In this experiment 6 crystals of space group P-6m2 that contain carbon were calculated with LAK in VASP, and their densities of states near the Fermi level are set out below. The structures used here come from an earlier relaxation carried out with r2SCAN. The mean atomic mass is fixed by the composition and is not an outcome of the calculations.

<table>
<tr><th>crystal</th><th>mean atomic mass (u)</th><th>DOS within 0.2 eV of the Fermi level (states/eV per atom)</th></tr>
<tr><td>HfTaWC</td><td>138.82</td><td>0.72</td></tr>
<tr><td>ZrHfWC</td><td>116.39</td><td>0.77</td></tr>
<tr><td>HfTiWC</td><td>105.55</td><td>0.76</td></tr>
<tr><td>TaAlMoC</td><td>78.97</td><td>0.39</td></tr>
<tr><td>Co4AsC2Cl</td><td>46.27</td><td>0.37</td></tr>
<tr><td>Fe4AsC2Cl</td><td>44.72</td><td>0.51</td></tr>
</table>

Sorting the table by mean atomic mass shows the density of states near the Fermi level increasing for the most part. A departure from this is found for HfTaWC and ZrHfWC. Although the mean atomic mass of HfTaWC is higher (138.82 u versus 116.39 u), its density of states near the Fermi level is lower (0.72 states/eV per atom versus 0.77 states/eV per atom). Of the crystals in the table, ZrHfWC has the highest density of states near the Fermi level, at 0.77 states/eV per atom, and Co4AsC2Cl the lowest, at 0.37 states/eV per atom. A mean density of states near the Fermi level of 0.75 states/eV per atom is found for the 3 crystals that contain tungsten, and of 0.42 states/eV per atom for the rest.